The density, Fermi velocity and mean nearest-neighbour distance of crystals of space group Cmmm that contain molybdenum from calculation

The following table reports calculated values of the density, Fermi velocity and mean nearest-neighbour distance for 6 crystals of space group Cmmm that contain molybdenum, obtained at the LAK level in VASP. Unlike the other entries, the mean atomic mass is taken from the formula rather than from the calculations.

<table>
<tr><th>crystal</th><th>density (g/cm³)</th><th>mean Fermi velocity (×10⁵ m/s)</th><th>mean atomic mass (u)</th><th>mean nearest-neighbour distance (Å)</th></tr>
<tr><td>TiCo2Mo</td><td>8.165</td><td>3.42</td><td>65.42</td><td>2.628</td></tr>
<tr><td>VMo</td><td>8.093</td><td>4.80</td><td>73.45</td><td>2.646</td></tr>
<tr><td>TaCo2Mo</td><td>11.812</td><td>4.08</td><td>98.69</td><td>2.678</td></tr>
<tr><td>NbCo2Mo</td><td>9.203</td><td>4.20</td><td>76.68</td><td>2.680</td></tr>
<tr><td>TiMo</td><td>7.171</td><td>4.28</td><td>71.91</td><td>2.712</td></tr>
<tr><td>TaMo</td><td>13.130</td><td>6.17</td><td>138.45</td><td>2.779</td></tr>
</table>

The data suggest that the mean nearest-neighbour distance is generally larger in crystals whose Fermi velocity is higher. One departure from the trend concerns VMo and NbCo2Mo. Although the Fermi velocity of VMo is higher, at 4.80 ×10⁵ m/s compared with 4.20 ×10⁵ m/s, its mean nearest-neighbour distance is smaller, 2.646 Å against 2.680 Å. The mean nearest-neighbour distance spans the range from 2.628 Å for TiCo2Mo to 2.779 Å for TaMo.